### Computed band gap, volume per atom and density of crystals of space group Imm2 that contain tellurium

For 15 crystals of space group Imm2 that contain tellurium, the band gap, volume per atom and density given here were obtained from calculations with r2SCAN, performed in VASP.

| crystal | band gap (eV) | volume per atom (Å³) | density (g/cm³) |
|---|---|---|---|
| Mg5TeSeS3 | 2.362 | 25.230 | 2.792 |
| Zn2Cd3Te5 | 1.293 | 32.414 | 5.666 |
| GaBiTeS2 | 1.205 | 33.246 | 4.699 |
| Cd5Te4Se | 0.998 | 33.894 | 5.641 |
| Li2SnTe3 | 0.680 | 32.634 | 4.371 |
| Ga2Te3 | 0.514 | 32.235 | 5.381 |
| Cd2HgTe2Se | 0.425 | 33.240 | 6.324 |
| Cu2GeTe3 | 0.000 | 26.823 | 6.011 |
| GeSb2Te3Se | 0.000 | 31.801 | 5.803 |
| Cu2SiTe3 | 0.000 | 26.030 | 5.720 |
| Hg3TeSeS | 0.000 | 30.337 | 7.667 |
| CdHg2TeSeS | 0.000 | 30.057 | 6.926 |
| ScSbTe2Se | 0.000 | 28.988 | 5.738 |
| Hg5TeSeS3 | 0.000 | 28.606 | 7.579 |
| ReMoTe2S2 | 0.000 | 22.177 | 7.506 |

The density and the band gap vary largely in opposite directions: a higher density usually coincides with a smaller band gap. One deviation concerns Cd2HgTe2Se and Cu2SiTe3. The density is higher for Cd2HgTe2Se, at 6.324 g/cm³ against 5.720 g/cm³, but the band gap of Cd2HgTe2Se, 0.425 eV, is larger than that of Cu2SiTe3, 0.000 eV. The values of the density span the interval between 2.792 g/cm³, found for Mg5TeSeS3, and 7.667 g/cm³, found for Hg3TeSeS.

It should be recognized that such calculations cannot determine whether every crystal listed can actually be prepared. Several are known only from theory.